Here are 8 crystals of two elements with their static permittivity and minimum direct gap. These values come from PBE+D3 calculations run in Quantum ESPRESSO.

```
crystal            static relative permittivity  minimum direct gap (eV)
AlN (P6_3/mmc)                             26.2                     3.36
Al2O3 (R-3c)                               10.6                     5.96
LiBr (rock salt)                           16.1                     5.10
SrS (rock salt)                            11.5                     2.94
CaTe (rock salt)                           12.6                     2.54
MgBr2 (CdI2 type)                           6.4                     4.31
GaN (zinc blende)                          10.7                     1.67
AlP (zinc blende)                          10.3                     3.21
```

If you sort by static permittivity, AlN comes out on top with 26.2 and MgBr2 at the bottom with 6.4. For these crystals, knowing the minimum direct gap doesn't tell you much about the static permittivity.